I calculated mean nearest-neighbour distance, formation energy and band gap for 12 crystals that contain calcium with PBE, using VASP 6.6.1. The results are collected in the table below.

```
crystal      structure  mean nearest-neighbour distance (Å)  formation energy (eV/atom)  band gap (eV)
CaZrIn3Sn3        P4mm                                 3.21                      -0.253           0.00
CaSn3S4          Pm-3m                                 2.91                      -0.857           0.00
CaZrS3             R32                                 2.62                      -1.713           1.50
Sr3CaSi8           R32                                 2.66                      -0.352           0.00
BaCaNbFeO6       F-43m                                 2.17                      -2.485           0.00
CaLi2Ag3         P-3m1                                 2.77                      -0.233           0.00
BaCaRu2O6       P4/mmm                                 2.14                      -1.724           0.00
CaLa2TiO6          R-3                                 2.10                      -3.286           3.17
CaMgF4          Pmn2_1                                 2.12                      -3.603           6.34
CaCu3Sn4O12       Im-3                                 2.05                      -1.423           0.68
CaMg4Ta          P-6m2                                 2.91                       0.276           0.00
CaGeSn2O6       P4/mmm                                 2.20                      -1.528           1.55
```

I find the highest formation energy for CaMg4Ta (0.276 eV/atom) and the lowest for CaMgF4 (-3.603 eV/atom). As a rule, the formation energy is higher where the mean nearest-neighbour distance is larger, though not in every case. An exception is BaCaNbFeO6: its mean nearest-neighbour distance (2.17 Å) is larger than that of CaCu3Sn4O12 (2.05 Å), yet its formation energy (-2.485 eV/atom) is lower than that of CaCu3Sn4O12 (-1.423 eV/atom).